# Progress table: band gap and volume per atom of crystals of space group Cm

In this round I calculated band gap and volume per atom for 7 crystals of space group Cm using the unnamed plane-wave code with LDA, and I list the values here. The mean atomic mass column is taken from the formulas and not from any of the runs.

| crystal | mean atomic mass (u) | band gap (eV) | volume per atom (Å³) |
|---|---|---|---|
| Al3InSb4 | 85.4 | 0.90 | 29.63 |
| GaInP2 | 61.6 | 1.02 | 22.02 |
| Zn7BeO8 | 37.2 | 1.20 | 10.64 |
| Ga3AlN4 | 36.5 | 2.47 | 10.84 |
| Al3InN4 | 31.5 | 2.41 | 11.35 |
| ScAl3N4 | 22.7 | 3.83 | 11.05 |
| C | 12.0 | 4.11 | 5.51 |

- I see a general tendency for a larger volume per atom to go with a smaller band gap.
- The trend does not hold for ScAl3N4 and Zn7BeO8. Although the volume per atom of ScAl3N4 is larger (11.05 Å³ compared with 10.64 Å³), its band gap of 3.83 eV is larger than the 1.20 eV of Zn7BeO8.
- I find the largest volume per atom for Al3InSb4, at 29.63 Å³, and the smallest volume per atom for C, at 5.51 Å³.